# Calculated transverse speed of sound and volume per atom of crystals of space group R3m

The table lists the calculated transverse speed of sound and volume per atom of 10 crystals of space group R3m, obtained at the SevenNet-l3i5 level with SevenNet 0.13.0.

| crystal | transverse speed of sound (km/s) | volume per atom (Å³) |
|---|---|---|
| Si7GeC8 | 5.943 | 10.7 |
| Mg3Al2O6 | 4.142 | 10.8 |
| Si11Ge3 | 3.836 | 21.1 |
| ZrVWC2 | 3.185 | 12.5 |
| Zn3Ga2O6 | 2.817 | 11.6 |
| AlCoAg | 2.328 | 14.9 |
| Ga2In2SbAs3 | 1.948 | 28.3 |
| RuBiO3 | 1.765 | 13.6 |
| InBSb2 | 1.582 | 26.6 |
| Zn2Hg2TeSe2S | 1.547 | 27.6 |

The volume per atom ranged from 10.7 Å³ for Si7GeC8 to 28.3 Å³ for Ga2In2SbAs3. Broadly, the crystals with the larger volumes per atom were those with the lower transverse speeds of sound.

The tendency did not hold for Si11Ge3 and Zn3Ga2O6. Although Si11Ge3 had the larger volume per atom, 21.1 Å³ against 11.6 Å³, its transverse speed of sound was higher (3.836 km/s against 2.817 km/s). For the 3 crystals that contain oxygen, the average volume per atom was 12.0 Å³. The remaining crystals averaged 20.2 Å³. The volume per atom hardly separated Si7GeC8 from Mg3Al2O6 (10.7 Å³ against 10.8 Å³). The transverse speed of sound did, at 5.943 km/s against 4.142 km/s.

These results did not reveal which crystals could be made in practice. Some of them existed only on paper.